## Crystals that contain potassium: mean nearest-neighbour distance and minimum direct gap

The values of mean nearest-neighbour distance and minimum direct gap in the table come from r2SCAN calculations in the unnamed code on 10 crystals that contain potassium.

```
crystal	mean nearest-neighbour distance (Å)	minimum direct gap (eV)
K4PdPt (R-3m)	3.281	1.045
KNaAl2Te4 (I422)	2.852	1.998
K2InAgCl6 (Fm-3m)	2.762	1.548
K2PdCl4 (P4/mmm)	2.581	1.806
K2PtCl4 (P4/mmm)	2.578	2.191
K4HfCS6 (Imm2)	2.384	2.376
KNbO3 (P4mm)	2.093	2.902
KNbO3 (Amm2)	2.069	3.399
KLuTi2O6 (Amm2)	1.991	3.237
KLaZnH6 (P3m1)	1.971	2.055
```

The table places K4PdPt at the top in mean nearest-neighbour distance, with 3.281 Å, and KLaZnH6 at the bottom, with 1.971 Å. Crystals with a larger minimum direct gap mostly have a smaller mean nearest-neighbour distance. One exception involves KNbO3 (P4mm) and KLaZnH6. The minimum direct gap of KNbO3 (P4mm) is larger (2.902 eV against 2.055 eV), but its mean nearest-neighbour distance is larger (2.093 Å against 1.971 Å).